A survey of minimum optical phonon frequency and minimum direct gap in crystals of space group R32 that contain oxygen

This table gathers the minimum optical phonon frequency and minimum direct gap of 9 crystals of space group R32 that contain oxygen, all computed at the PBEsol level with VASP 6.6.1.

| crystal | min. optical phonon at Γ (cm⁻¹) | minimum direct gap (eV) |
|---|---|---|
| KMg2BO3F2 | −39.73 | 4.8 |
| LaScAl2O6 | −203.29 | 3.8 |
| NaLiTa2O6 | −136.65 | 3.0 |
| LaAl2BiO6 | −81.37 | 2.8 |
| YAl2GaO6 | −170.70 | 2.7 |
| CdSiO3 | 25.58 | 2.2 |
| KTa2AgO6 | 49.02 | 2.1 |
| LaAl2InO6 | −107.56 | 2.0 |
| KLiNb2O6 | −187.30 | 1.9 |

Among these crystals, KMg2BO3F2 has the largest minimum direct gap, at 4.8 eV, and KLiNb2O6 the smallest, at 1.9 eV. Within this set, minimum optical phonon frequency and minimum direct gap vary without an evident link.

A negative entry among the phonon frequencies above should be read as an imaginary frequency. Such a frequency shows that the crystal is not stable in the arrangement considered here.